Calculated mean nearest-neighbour distance and formation energy for crystals that contain zinc

We calculated the mean nearest-neighbour distance and formation energy of 9 crystals that contain zinc with PBE, using SIESTA 5.4.2. The table collects the results. Unlike the other columns, the mean atomic mass is taken from the formula alone.

| crystal | structure | mean nearest-neighbour distance (Å) | mean atomic mass (u) | formation energy (eV/atom) |
|---|---|---|---|---|
| Mg2Zn3O5 | R3m | 1.999 | 32.47 | -1.95 |
| MgZn2O3 | Immm | 2.145 | 33.84 | -1.85 |
| Ca2ZnCl2O2 | I4/mmm | 2.352 | 35.49 | -2.37 |
| MgZnCd2O4 | Cm | 2.059 | 47.31 | -1.53 |
| ZnS | wurtzite | 2.374 | 48.72 | -0.92 |
| Li4Zn2SnPb | R-3m | 2.794 | 60.55 | -0.24 |
| TiZn3 | Cu3Au type | 2.748 | 61.00 | -0.22 |
| ZnCd2S3 | Cmc2_1 | 2.446 | 64.40 | -0.69 |
| MgZn2Pd | Heusler | 2.706 | 65.37 | -0.36 |

The formation energy ranges from -2.37 eV/atom for Ca2ZnCl2O2 up to -0.22 eV/atom for TiZn3. Crystals with a higher formation energy mostly have a larger mean nearest-neighbour distance too. Compare MgZnCd2O4 and Ca2ZnCl2O2. The formation energy of MgZnCd2O4 is higher, -1.53 eV/atom against -2.37 eV/atom, but its mean nearest-neighbour distance is smaller: 2.059 Å against 2.352 Å. Of the crystals here, 4 contain oxygen. The formation energy averages -1.93 eV/atom among them and -0.49 eV/atom among the rest.